**Calculated volume per atom, density and maximum atomic spin moment of crystals of three elements**

Below are 6 crystals of three elements with their volume per atom, density and maximum atomic spin moment. We computed them with PBE, using VASP 6.6.1. The column with mean atomic mass needs no calculation. The formula fixes it.

```
crystal              volume per atom (Å³)  mean atomic mass (u)  density (g/cm³)  max. spin moment of an atom (μB)
MnInNi2 (P4/mmm)                   13.999                    72              8.5                              3.50
VCrSe2 (C2/m)                      18.090                    65              6.0                              3.41
Fe6As2P (P-6)                      12.124                    57              7.9                              2.28
Fe4Te3S (I4mm)                     22.191                    80              6.0                              1.81
TiBrCl (Imma)                      22.631                    54              4.0                              1.64
Zr2GaFe3 (P6_3/mmc)                14.873                    70              7.8                              1.62
```

In volume per atom, Fe6As2P sits at the bottom with 12.124 Å³. TiBrCl sits at the top with 22.631 Å³. Crystals with a larger volume per atom mostly have a lower density. MnInNi2 and Fe6As2P break the trend. With 13.999 Å³, the volume per atom of MnInNi2 is larger than the 12.124 Å³ of Fe6As2P. The density of MnInNi2 is higher, though: 8.5 g/cm³ against 7.9 g/cm³. MnInNi2 is denser than Fe6As2P even with a larger volume per atom. Its atoms weigh 72 u on average, against 57 u for Fe6As2P. Density is the mean atomic mass over the volume per atom, so the heavier atoms decide it.

PBE tends to overestimate volumes slightly. This makes the densities slightly too low.